## Calculated values of mean nearest-neighbour distance and band gap for crystals of space group P-4m2

For 13 crystals of space group P-4m2, the table gives the mean nearest-neighbour distance and band gap as we calculate them with AM05, using VASP 6.6.1.

| crystal | mean nearest-neighbour distance (Å) | band gap (eV) |
|---|---|---|
| GaAlN2 | 1.91 | 2.88 |
| NbGaO4 | 1.92 | 2.33 |
| ScAlN2 | 1.97 | 2.08 |
| CaHfNi2C2 | 2.00 | 0.00 |
| YTaO4 | 2.09 | 2.34 |
| GaBP2 | 2.10 | 0.25 |
| HfSnC2 | 2.17 | 0.55 |
| Ge3C | 2.17 | 0.00 |
| RbYCdN2 | 2.47 | 0.20 |
| SiGe2Sn | 2.49 | 0.00 |
| SiGe2Pb | 2.52 | 0.00 |
| Hg2TeSe | 2.73 | 0.00 |
| AgInTe2 | 2.77 | 0.00 |

A close match in mean nearest-neighbour distance (1.97 Å for ScAlN2, 2.00 Å for CaHfNi2C2) does not carry over to the band gap, which is 2.08 eV for ScAlN2 and 0.00 eV for CaHfNi2C2. As a tendency, the table pairs a larger mean nearest-neighbour distance with a smaller band gap.

HfSnC2 and CaHfNi2C2 go against this tendency: HfSnC2 has the larger mean nearest-neighbour distance (2.17 Å against 2.00 Å), yet its band gap is larger, 0.55 eV against 0.00 eV. Averaged over the 3 crystals that contain gallium, the band gap is 1.82 eV, against 0.52 eV for the remaining crystals. Band gaps from AM05 are usually smaller than measured ones.